Calculated values of density of states near the Fermi level, mean nearest-neighbour distance, layer spacing and energy above the bulk for 7 sheets that contain carbon follow. All runs used PBE+D3(BJ) in GPAW.

| crystal | form | DOS within 0.2 eV of the Fermi level (states/eV per atom) | mean nearest-neighbour distance (Å) | layer spacing (Å) | energy above the bulk (J/m²) |
|---|---|---|---|---|---|
| YCBr | 2 layers | 0.267 | 2.17 | 9.834 | 0.25 |
| YCI | 2 layers | 0.284 | 2.24 | 10.376 | 0.29 |
| HgSiSeC | 3 layers | 0.349 | 2.07 | 6.348 | 0.45 |
| ZnSiCS | 2 layers | 0.231 | 1.96 | 5.901 | 0.52 |
| Nb2CS2 | 3 layers | 0.275 | 2.33 | 8.464 | 0.58 |
| BeSiTeC | 4 layers | 0.196 | 2.02 | 6.286 | 0.66 |
| WSeC | 2 layers | 0.337 | 2.05 | 6.487 | 0.73 |

- The mean nearest-neighbour distance is largest for Nb2CS2 (2.33 Å) and smallest for ZnSiCS (1.96 Å).
- Crystals with a larger mean nearest-neighbour distance mostly have a larger layer spacing.
- Compare HgSiSeC and WSeC: the mean nearest-neighbour distance is 2.07 Å against 2.05 Å, the layer spacing 6.348 Å against 6.487 Å, so HgSiSeC combines a larger mean nearest-neighbour distance with a layer spacing that is smaller.